Calculations with SevenNet-0 in SevenNet gave the density and mean nearest-neighbour distance of 18 crystals of space group P-43m. The table shows the results. The mean atomic mass is not a calculated result. It follows from the formula.

```
crystal	mean atomic mass (u)	density (g/cm³)	mean nearest-neighbour distance (Å)
Hf4Ni4SiPb3	133.2	11.66	2.584
CdNiAu3Se4	119.8	7.69	2.565
Ni4N	49.8	7.65	1.758
BeCu3Te4	88.8	5.96	2.483
ScIn3N4	55.7	5.87	2.139
CdNiAg3Se4	90.1	5.84	2.597
CdNiCu3Se4	75.3	5.82	2.423
Ge3Sn4C	88.1	5.66	2.410
InB3As4	55.9	5.50	2.187
Ge3Sn5	101.4	5.30	2.728
Ga4Sb3As	89.9	5.25	2.595
Ga4SbAs3	78.2	5.16	2.525
Ga4Sb3P	84.4	5.11	2.535
SiGe4Sn3	84.3	5.05	2.550
TaSi3Ge4	69.5	5.03	2.454
AlIn3As4	83.9	4.97	2.573
Na2Zn3Te4	83.6	4.51	2.796
Si4GeC3	27.6	3.61	1.988
```

The mean nearest-neighbour distance is largest for Na2Zn3Te4, at 2.796 Å. It is smallest for Ni4N, at 1.758 Å. In most cases, a larger mean nearest-neighbour distance comes with a higher mean atomic mass. Na2Zn3Te4 and CdNiAu3Se4 go against this trend. Na2Zn3Te4 has the larger mean nearest-neighbour distance of the two, 2.796 Å against 2.565 Å. Yet its mean atomic mass is lower: 83.6 u against 119.8 u.